Crystals of space group R-3m: electronic permittivity, birefringence, effective electron mass and static permittivity

The table below lists the electronic permittivity, birefringence, effective electron mass and static permittivity of 8 crystals of space group R-3m, calculated with PBEsol in VASP.

```
crystal  electronic relative permittivity  birefringence, extraordinary less ordinary index  electron mass (mₑ)  static relative permittivity
RbN3                                2.237                                              0.37               0.968                             5
Ca3P2O8                             3.277                                              0.02               0.528                            31
YOF                                 3.479                                             −0.07               1.329                            13
HfSnO4                              5.432                                             −0.05               0.354                            26
Si5SnN8                             5.689                                              0.07               0.391                            14
SrMgSe2                             6.153                                              0.03               0.399                            14
LiYS2                               6.187                                             −0.22               0.432                            17
YAlN2                               8.208                                              0.06               0.308                            34
```

The effective electron mass ranges from 0.308 mₑ for YAlN2 to 1.329 mₑ for YOF. There is a general tendency for the effective electron mass to be smaller in crystals whose electronic permittivity is higher, with some departures. An exception is LiYS2: its electronic permittivity (6.187) is higher than that of HfSnO4 (5.432), yet its effective electron mass (0.432 mₑ) is larger than that of HfSnO4 (0.354 mₑ).